# Table: maximum zone-centre phonon frequency without LO shift, shear modulus and transverse speed of sound of crystals of three elements

Entries: 16 crystals of three elements. Columns: maximum zone-centre phonon frequency without LO shift, shear modulus and transverse speed of sound, as calculated with PET-OMAD-S in UPET 0.3.1.

| crystal | max. phonon at Γ, no LO shift (cm⁻¹) | shear modulus (GPa) | transverse speed of sound (km/s) |
|---|---|---|---|
| TaSi5Ge6 (C2) | 384.7 | 27 | 2.4 |
| HfWC (P3m1) | 636.4 | 102 | 2.6 |
| MgSnO3 (R-3) | 609.8 | 76 | 3.7 |
| MgTiSe3 (R-3) | 299.9 | 26 | 2.3 |
| LiBeP (P4/nmm) | 615.1 | 46 | 4.7 |
| NbPt2Si3 (Pmc2_1) | 418.8 | 88 | 2.9 |
| Sc3Al2N5 (C2/m) | 724.6 | 157 | 6.1 |
| TiTaN2 (P-3m1) | 497.1 | 166 | 4.0 |
| La2CdGe (Amm2) | 146.3 | 17 | 1.6 |
| Hf2TiC3 (I4/mmm) | 704.8 | 165 | 4.0 |
| CaWO4 (I4_1/a) | 897.2 | 28 | 2.1 |
| Nb2SiC (Pmc2_1) | 580.1 | 84 | 3.5 |
| Ba2PCl (R-3m) | 217.7 | 16 | 2.0 |
| Si7Ge3Sn4 (R3m) | 458.3 | 26 | 2.4 |
| CsBiTe2 (R-3m) | 121.8 | 12 | 1.4 |
| Mg4TeSe3 (P-43m) | 301.9 | 11 | 1.8 |

As a rule, though not without exceptions, a crystal with a higher shear modulus also has a higher transverse speed of sound. HfWC and LiBeP run against this: HfWC has the higher shear modulus (102 GPa against 46 GPa), yet its transverse speed of sound is lower, 2.6 km/s against 4.7 km/s. Si7Ge3Sn4 and CaWO4 give one more exception. Although the shear modulus of CaWO4 is higher (28 GPa compared with 26 GPa), the transverse speed of sound of CaWO4 is lower: 2.1 km/s compared with 2.4 km/s for Si7Ge3Sn4.